The table lists Young's modulus, bulk modulus, formation energy and volume per atom for 11 crystals of four elements, calculated at the MACE-MPA-0 level with MACE.

| crystal | Young's modulus (GPa) | bulk modulus (GPa) | formation energy (eV/atom) | volume per atom (Å³) |
|---|---|---|---|---|
| SnPbTeS (Pm) | 29.17 | 24.11 | −0.3832 | 32.5 |
| Li2Al2SeS3 (C2) | 57.23 | 43.47 | −1.2356 | 21.0 |
| TiPdRuSi6 (P3m1) | 68.74 | 106.07 | −0.2584 | 15.8 |
| HfGeN2O (I4mm) | 109.69 | 135.90 | −1.2361 | 15.5 |
| HfFeCoNi (P4mm) | 121.72 | 149.92 | −0.1742 | 13.8 |
| Ba3ZrHf2O9 (P-3m1) | 232.44 | 155.93 | −3.4782 | 15.1 |
| Fe3CoNiPd (Amm2) | 167.77 | 158.49 | 0.0044 | 12.3 |
| Ta2NbPN2 (Pm) | 111.69 | 161.06 | −0.7593 | 13.5 |
| NaZr2BiO6 (Fm-3m) | 165.36 | 162.09 | −2.4995 | 14.4 |
| Al5NiPt2Ru2 (P4mm) | 179.93 | 191.90 | −0.8005 | 13.7 |
| NiRu3SiGe (Pmn2_1) | 205.27 | 236.57 | −0.2819 | 13.0 |

A larger volume per atom generally goes with a lower bulk modulus across these crystals. Al5NiPt2Ru2 and Fe3CoNiPd go against this tendency: Al5NiPt2Ru2 has the larger volume per atom (13.7 Å³ against 12.3 Å³), yet its bulk modulus is higher (191.90 GPa against 158.49 GPa). The volume per atom of SnPbTeS, 32.5 Å³, is the largest volume per atom listed, while that of Fe3CoNiPd, 12.3 Å³, is the smallest volume per atom. Averaged over the 4 crystals that contain nickel, the volume per atom is 13.2 Å³, compared with 18.3 Å³ for the rest.